UPET calculations with PET-MAD-S 1.6 gave the distance to the site's neighbours and change in volume per atom of the 11 point defects in crystals that contain iridium set out in the table.

```
crystal,crystal structure,defect,mean distance to neighbours (Å),change in volume (%)
Ir3Si,I4/mcm,25% Ge,2.550,0.9
Ir2P,antifluorite,"B-doped, cell of 24 atoms",2.353,-1.5
VIr,P4/mmm,"Nb-doped, cell of 32 atoms",2.774,1.2
PdIr2W,P-6m2,"25% Au, +0.75% biaxial strain in the (0001) plane",2.807,0.7
PdPt2IrSi4,Pm,6.25% Ge,2.623,0.6
TaIrSi,Pnma,12.5% Ga,2.616,0.8
IrO2,Pa-3,12.5% F,2.091,2.3
TiIrO4,Cmmm,"Rh-doped, cell of 24 atoms",1.994,-0.6
IrRuO4,Cmmm,"Nb-doped, cell of 24 atoms",1.985,1.5
Ir3W,P6_3/mmc,"Ag-doped, cell of 24 atoms",2.775,0.6
Mn3IrN,Pm-3m,25% Pb,2.844,4.0
```

Of the crystals listed, Mn3IrN with 25% Pb has the largest distance to the site's neighbours, at 2.844 Å, whilst Nb-doped IrRuO4 has the smallest, at 1.985 Å. No obvious pattern links the change in volume per atom of these crystals to their distance to the site's neighbours.